This table covers 20 crystals of space group I-4m2. The columns give elastic constant C11, longitudinal speed of sound and density, calculated with GFN1-xTB using tblite.

| crystal | C11 (GPa) | longitudinal speed of sound (km/s) | density (g/cm³) |
|---|---|---|---|
| Al2InAs2P | 100.6 | 4.59 | 4.16 |
| Ga2InAs3 | 97.7 | 4.12 | 5.40 |
| AlGa2AsP2 | 119.5 | 5.48 | 3.74 |
| In5As2P3 | 93.2 | 4.19 | 5.00 |
| Al2GaAs3 | 107.2 | 4.85 | 4.30 |
| Ge4Sn | 105.6 | 4.47 | 5.27 |
| Al2In3P5 | 113.2 | 5.33 | 3.77 |
| Al2InP3 | 118.7 | 5.98 | 3.14 |
| AlIn2P3 | 113.2 | 5.22 | 3.94 |
| Al5As2P3 | 122.8 | 6.27 | 2.92 |
| In3AsP2 | 95.6 | 4.28 | 4.93 |
| In3As2P | 84.2 | 3.89 | 5.28 |
| Al2GaAs2P | 116.0 | 5.32 | 3.80 |
| GaIn2AsP2 | 106.7 | 4.52 | 4.79 |
| Si2Ge3Sn | 123.0 | 5.10 | 4.43 |
| Al3Ga4As6P | 107.7 | 4.82 | 4.36 |
| Si4Ge5Sn | 124.7 | 5.36 | 4.12 |
| AlGa4As4N | 117.5 | 4.60 | 4.92 |
| Si4Ge5Pb | 116.1 | 4.90 | 4.58 |
| TiSi4C5 | 373.0 | 9.82 | 3.24 |

Of all entries, TiSi4C5 has the highest elastic constant C11 (373.0 GPa). In3As2P has the lowest (84.2 GPa). Sorting by the elastic constant C11 roughly sorts the crystals by the longitudinal speed of sound as well, in the same direction.

One exception involves AlGa4As4N and Al2In3P5. Of the two, AlGa4As4N has the higher elastic constant C11, 117.5 GPa to 113.2 GPa. Its longitudinal speed of sound, at 4.60 km/s, is lower than the 5.33 km/s of Al2In3P5. Averaged over the 4 crystals that contain silicon, the elastic constant C11 is 184.2 GPa. The remaining crystals give 107.5 GPa. These results do not tell us whether every crystal here can be made. Some of them exist only on paper.